Crystals of space group C2/m: effective hole mass and mean nearest-neighbour distance

For 18 crystals of space group C2/m, we calculated the effective hole mass and mean nearest-neighbour distance with r2SCAN, using VASP. The results are collected in the table below.

```json
[
  {"crystal": "SiGe3", "hole mass (mₑ)": 0.11, "mean nearest-neighbour distance (Å)": 2.404},
  {"crystal": "SnPb5Te6", "hole mass (mₑ)": 0.12, "mean nearest-neighbour distance (Å)": 3.230},
  {"crystal": "CdPb4Te5", "hole mass (mₑ)": 0.17, "mean nearest-neighbour distance (Å)": 3.167},
  {"crystal": "YSc6InN8", "hole mass (mₑ)": 0.40, "mean nearest-neighbour distance (Å)": 2.248},
  {"crystal": "YAlIn2N4", "hole mass (mₑ)": 0.48, "mean nearest-neighbour distance (Å)": 2.217},
  {"crystal": "Y2Sc2GaN5", "hole mass (mₑ)": 0.51, "mean nearest-neighbour distance (Å)": 2.189},
  {"crystal": "Li2ScBiS4", "hole mass (mₑ)": 0.69, "mean nearest-neighbour distance (Å)": 2.641},
  {"crystal": "Sc3AlIn2N6", "hole mass (mₑ)": 0.69, "mean nearest-neighbour distance (Å)": 2.201},
  {"crystal": "YSc2AlInN5", "hole mass (mₑ)": 0.73, "mean nearest-neighbour distance (Å)": 2.188},
  {"crystal": "HgSn2C3N6", "hole mass (mₑ)": 0.90, "mean nearest-neighbour distance (Å)": 1.464},
  {"crystal": "LaAlAg2O4", "hole mass (mₑ)": 0.91, "mean nearest-neighbour distance (Å)": 2.024},
  {"crystal": "TaSN", "hole mass (mₑ)": 1.11, "mean nearest-neighbour distance (Å)": 2.062},
  {"crystal": "La2LuAlO6", "hole mass (mₑ)": 1.38, "mean nearest-neighbour distance (Å)": 2.039},
  {"crystal": "InCu7O4", "hole mass (mₑ)": 1.49, "mean nearest-neighbour distance (Å)": 1.890},
  {"crystal": "KHgS", "hole mass (mₑ)": 1.56, "mean nearest-neighbour distance (Å)": 2.848},
  {"crystal": "LaScO3", "hole mass (mₑ)": 1.70, "mean nearest-neighbour distance (Å)": 2.111},
  {"crystal": "HfTi2SiO8", "hole mass (mₑ)": 2.30, "mean nearest-neighbour distance (Å)": 1.865},
  {"crystal": "LuYSi2O7", "hole mass (mₑ)": 2.63, "mean nearest-neighbour distance (Å)": 1.737}
]
```

In most cases, the crystal with the larger effective hole mass has the smaller mean nearest-neighbour distance. An example that does not fit is KHgS, whose effective hole mass (1.56 mₑ) is larger than that of Y2Sc2GaN5 (0.51 mₑ), although its mean nearest-neighbour distance (2.848 Å) is larger than that of Y2Sc2GaN5 (2.189 Å). At the top of the range in mean nearest-neighbour distance sits SnPb5Te6 with 3.230 Å, and at the bottom HgSn2C3N6 with 1.464 Å.